# Notes on films that contain tin: ionisation energy, band gap and electron affinity

The table below covers 6 films that contain tin. Its columns give the ionisation energy, band gap and electron affinity. None of these values was measured. They come from PBE calculations in CP2K 2026.2. The geometry of each crystal was relaxed earlier, using PBEsol.

| crystal | crystal structure | film | ionisation energy (eV) | band gap (eV) | electron affinity (eV) |
|---|---|---|---|---|---|
| Sn2Sb2Te4Se(010) | Cm | 12.2 Å | 4.4 | 0.3 | 4.071 |
| Si3Sn(010) | Fmm2 | 19.2 Å, H-capped | 4.3 | 0.5 | 3.853 |
| MgSnAs2(11-20) | R3m | 8.6 Å | 5.1 | 0.6 | 4.461 |
| Cd2SnO4(010) | Pbam | 10.0 Å | 5.9 | 0.7 | 5.228 |
| SiGe2Sn(100) | Pmn2_1 | 6.2 Å, H-capped | 4.7 | 1.4 | 3.316 |
| SnSiO4(010) | Cmmm | 6.4 Å | 7.5 | 1.7 | 5.760 |

In most cases a larger band gap goes with a higher ionisation energy. The tendency does not always hold. For Si3Sn(010) the band gap is 0.5 eV, for Sn2Sb2Te4Se(010) it is 0.3 eV. The ionisation energy of Si3Sn(010) is 4.3 eV, which is lower than the 4.4 eV of Sn2Sb2Te4Se(010). The 3 crystals that contain silicon have a mean band gap of 1.2 eV. For the others the mean is 0.5 eV.